Calculated values: volume per atom and density of crystals of space group P4/nmm

The following table gives calculated volume per atom and density for 10 crystals of space group P4/nmm. The calculations used PBE as implemented in VASP 6.6.1. The mean atomic mass is given by the composition alone and requires no calculation of the crystal.

```
crystal	volume per atom (Å³)	density (g/cm³)	mean atomic mass (u)
AlN	16.9	2.02	20.5
CsH2	20.2	3.71	45.0
GaP	19.5	4.28	50.3
ZrTiN	14.2	5.97	51.0
Rb2H	55.1	1.73	57.3
Ga2AsP	20.0	5.09	61.3
BI	29.2	3.91	68.9
Cu5Mo	12.7	9.03	68.9
Mo2Cl	19.0	6.63	75.8
Ti2W	17.4	8.88	93.2
```

Rb2H shows the largest volume per atom in the table (55.1 Å³), while Cu5Mo shows the smallest volume per atom (12.7 Å³). A higher density tends to go with a smaller volume per atom, although not in every case. One departure from the trend concerns Ga2AsP and AlN. The density is 5.09 g/cm³ for Ga2AsP and 2.02 g/cm³ for AlN, while the volume per atom is 20.0 Å³ and 16.9 Å³ respectively, so the volume per atom of Ga2AsP is larger. Although Ga2AsP has the larger volume per atom, it is the denser of the two because its atoms are heavier on average, at 61.3 u against 20.5 u for AlN.